# Calculated density of states near the Fermi level, lattice parameter a, density and Young's modulus of crystals of the Cu3Au type

Listed here are 7 crystals of the Cu3Au type together with their density of states near the Fermi level, lattice parameter a, density and Young's modulus, as calculated in VASP at the r2SCAN level.

| crystal | DOS within 0.2 eV of the Fermi level (states/eV per atom) | a (Å) | density (g/cm³) | Young's modulus (GPa) |
|---|---|---|---|---|
| InPt3 | 0.7 | 4.018 | 17.9 | 193.30 |
| InAu3 | 0.3 | 4.193 | 15.9 | 41.62 |
| Ni3Si | 0.5 | 3.466 | 8.1 | 301.90 |
| Mn3Sn | 1.1 | 4.056 | 7.1 | 102.89 |
| CeSn3 | 1.3 | 4.693 | 8.0 | 88.33 |
| La3Al | 1.3 | 4.988 | 5.9 | 52.07 |
| Ni3Sn | 0.7 | 3.689 | 9.7 | 225.31 |

On the whole, the lattice parameter a tends to be smaller where the Young's modulus is higher. Compare CeSn3 and InAu3: the Young's modulus is higher for CeSn3 (88.33 GPa as opposed to 41.62 GPa), yet the lattice parameter a of CeSn3 is larger, at 4.693 Å against 4.193 Å.